### Calculated maximum shift of a host atom, defect formation energy and outward shift of the neighbours for point defects in crystals that contain tantalum

For this exercise we calculated the maximum shift of a host atom, defect formation energy and outward shift of the neighbours of 17 point defects in crystals that contain tantalum with MACE-MPA-0, using MACE, and collected the results in the table.

```json
[
  {"crystal": "TaNbRu6", "crystal structure": "P4/mmm", "defect": "Nb-on-Ta antisite, cell of 32 atoms", "max. shift of a host atom (Å)": 0.00, "defect formation energy (eV)": 0.316, "mean outward shift of neighbours (Å)": 0.0},
  {"crystal": "TiTa2NbC4", "crystal structure": "R3m", "defect": "Nb-on-Ta antisite (site 2 of 2), cell of 32 atoms", "max. shift of a host atom (Å)": 0.02, "defect formation energy (eV)": 0.250, "mean outward shift of neighbours (Å)": 0.0},
  {"crystal": "Ti2TaNbC4", "crystal structure": "R3m", "defect": "Ta-on-Nb antisite, cell of 32 atoms", "max. shift of a host atom (Å)": 0.02, "defect formation energy (eV)": -0.271, "mean outward shift of neighbours (Å)": 0.0},
  {"crystal": "TaNb3N4", "crystal structure": "Pmm2", "defect": "Ta-on-Nb antisite (site 1 of 3), cell of 32 atoms", "max. shift of a host atom (Å)": 0.02, "defect formation energy (eV)": -0.038, "mean outward shift of neighbours (Å)": 0.0},
  {"crystal": "TaWSi4", "crystal structure": "Cmmm", "defect": "W vacancy, cell of 35 atoms", "max. shift of a host atom (Å)": 0.03, "defect formation energy (eV)": 3.186, "mean outward shift of neighbours (Å)": 0.0},
  {"crystal": "TaWMoN3", "crystal structure": "R3", "defect": "Mo-on-Ta antisite, cell of 24 atoms", "max. shift of a host atom (Å)": 0.03, "defect formation energy (eV)": 1.378, "mean outward shift of neighbours (Å)": 0.0},
  {"crystal": "HfTaSi2", "crystal structure": "P4/mmm", "defect": "Hf-on-Ta antisite, cell of 32 atoms", "max. shift of a host atom (Å)": 0.04, "defect formation energy (eV)": -1.000, "mean outward shift of neighbours (Å)": 0.0},
  {"crystal": "TaNb3Al12", "crystal structure": "P2/m", "defect": "Ta-on-Al antisite (site 3 of 6), cell of 32 atoms", "max. shift of a host atom (Å)": 0.05, "defect formation energy (eV)": 1.507, "mean outward shift of neighbours (Å)": 0.0},
  {"crystal": "TaNbCN", "crystal structure": "R3m", "defect": "C vacancy, cell of 27 atoms", "max. shift of a host atom (Å)": 0.08, "defect formation energy (eV)": 0.683, "mean outward shift of neighbours (Å)": 0.0},
  {"crystal": "TaWMoS6", "crystal structure": "–", "defect": "S vacancy (next to 1 Mo and 2 Ta), sheet, cell of 26 atoms", "max. shift of a host atom (Å)": 0.08, "defect formation energy (eV)": 2.426, "mean outward shift of neighbours (Å)": 0.1},
  {"crystal": "TaNbN2", "crystal structure": "Pmm2", "defect": "Nb vacancy, cell of 31 atoms", "max. shift of a host atom (Å)": 0.09, "defect formation energy (eV)": 2.194, "mean outward shift of neighbours (Å)": 0.1},
  {"crystal": "Ba3Ti2TaO9", "crystal structure": "P-3m1", "defect": "O vacancy (next to 1 Ta and 1 Ti), cell of 29 atoms", "max. shift of a host atom (Å)": 0.13, "defect formation energy (eV)": 6.313, "mean outward shift of neighbours (Å)": 0.1},
  {"crystal": "KLiTa2O6", "crystal structure": "Pmm2", "defect": "O vacancy (next to 2 Ta), cell of 29 atoms", "max. shift of a host atom (Å)": 0.15, "defect formation energy (eV)": 5.912, "mean outward shift of neighbours (Å)": 0.1},
  {"crystal": "ScHfTaO6", "crystal structure": "P4_2nm", "defect": "Sc vacancy, cell of 35 atoms", "max. shift of a host atom (Å)": 0.17, "defect formation energy (eV)": 12.830, "mean outward shift of neighbours (Å)": 0.2},
  {"crystal": "Ta2Nb3CN4", "crystal structure": "Cm", "defect": "Nb vacancy (next to 3 C and 3 N), cell of 29 atoms", "max. shift of a host atom (Å)": 0.21, "defect formation energy (eV)": 3.148, "mean outward shift of neighbours (Å)": 0.1},
  {"crystal": "Ta2Cd2O7", "crystal structure": "Fd-3m", "defect": "Cd vacancy, cell of 43 atoms", "max. shift of a host atom (Å)": 0.50, "defect formation energy (eV)": 3.756, "mean outward shift of neighbours (Å)": 0.5},
  {"crystal": "NaLiTa2O6", "crystal structure": "R3", "defect": "Ta vacancy (site 1 of 2), cell of 39 atoms", "max. shift of a host atom (Å)": 0.58, "defect formation energy (eV)": 17.219, "mean outward shift of neighbours (Å)": 0.3}
]
```

Compare the outward shift of the neighbours with the defect formation energy: where one is larger, the other is usually higher too. The Nb vacancy in TaNbN2 and the W vacancy in TaWSi4 go against this. The outward shift of the neighbours is larger for the Nb vacancy in TaNbN2 (0.1 Å) than for the W vacancy in TaWSi4 (0.0 Å), whereas the defect formation energy of the Nb vacancy in TaNbN2, 2.194 eV, is lower than that of the W vacancy in TaWSi4, 3.186 eV.

A second exception is the Cd vacancy in Ta2Cd2O7 compared with the O vacancy in Ba3Ti2TaO9: the outward shift of the neighbours of the Cd vacancy in Ta2Cd2O7 is larger (0.5 Å against 0.1 Å), yet its defect formation energy is lower (3.756 eV against 6.313 eV). Averaged over the 5 crystals that contain oxygen, the defect formation energy is 9.206 eV. For the remaining crystals the average is 1.148 eV. The defects are neutral, and their energies are for atoms exchanged with the pure elements.